# Crystals of space group C2/m that contain sulfur: band gaps

Calculations with r2SCAN in GPAW 26.7.0 gave the band gaps listed here. The table holds 11 crystals of space group C2/m that contain sulfur. The mean atomic mass does not depend on the method. It follows from the formula.

| crystal | band gap (eV) | mean atomic mass (u) |
|---|---|---|
| Ge4TeSeS2 | 0.21 | 70.15 |
| Ti5S8 | 0.00 | 38.14 |
| Cd4SeS3 | 0.35 | 78.10 |
| TiW2SnS8 | 0.00 | 65.89 |
| NaAu3S2 | 1.38 | 113.00 |
| RbAu3S2 | 1.67 | 123.42 |
| Ti5Se2S2 | 0.00 | 51.27 |
| K2Ag4S3 | 0.36 | 67.32 |
| LiZr2S4 | 0.00 | 45.38 |
| Sn4TeSeS2 | 0.00 | 93.19 |
| Pb4TeSeS2 | 0.75 | 137.44 |

There is a tendency here. A larger band gap mostly means a higher mean atomic mass. K2Ag4S3 and Sn4TeSeS2 are one exception. The band gap of K2Ag4S3 is larger (0.36 eV against 0.00 eV). But its mean atomic mass is lower (67.32 u against 93.19 u).